# Computed mean nearest-neighbour distance, maximum zone-centre phonon frequency without LO shift, formation energy and minimum optical phonon frequency of crystals of space group R3m

We run UPET with PET-MAD-S 1.6+D3(BJ) on 9 crystals of space group R3m and report their calculated mean nearest-neighbour distance, maximum zone-centre phonon frequency without LO shift, formation energy and minimum optical phonon frequency in the table.

| crystal | mean nearest-neighbour distance (Å) | max. phonon at Γ, no LO shift (cm⁻¹) | formation energy (eV/atom) | min. optical phonon at Γ (cm⁻¹) |
|---|---|---|---|---|
| ScSbTeSe2 | 2.7626 | 257 | -1.0598 | 41.22 |
| InBiTeSe2 | 2.8721 | 179 | -0.4620 | 30.79 |
| AlIn6As7 | 2.5847 | 368 | -0.3881 | 24.73 |
| Ga5SbAs4 | 2.4561 | 277 | -0.3796 | 40.63 |
| GaBiTeSe2 | 2.7900 | 189 | -0.3709 | -37.36 |
| SiPbN2 | 1.8814 | 947 | -0.2606 | 128.78 |
| BiSbTe3 | 3.0560 | 169 | -0.2197 | 43.94 |
| SiPbP2 | 2.3486 | 517 | 0.0084 | 65.94 |
| SiPbAs2 | 2.4528 | 441 | 0.0275 | 47.36 |

Crystals with a higher maximum zone-centre phonon frequency without LO shift mostly have a smaller mean nearest-neighbour distance. AlIn6As7 and Ga5SbAs4 run against this tendency: AlIn6As7 has the higher maximum zone-centre phonon frequency without LO shift of the two (368 cm⁻¹ against 277 cm⁻¹), yet its mean nearest-neighbour distance, 2.5847 Å, is larger than that of Ga5SbAs4, 2.4561 Å. Replacing the element by the next one down its group, as in SiPbN2 1.8814 Å, SiPbP2 2.3486 Å, SiPbAs2 2.4528 Å, increases the mean nearest-neighbour distance each time. At 3.0560 Å, the mean nearest-neighbour distance of BiSbTe3 exceeds that of every other crystal here, and at 1.8814 Å, the mean nearest-neighbour distance of SiPbN2 falls below all the rest.

In the table of phonon frequencies, a negative value represents an imaginary frequency. A structure with such a frequency is not stable in this form.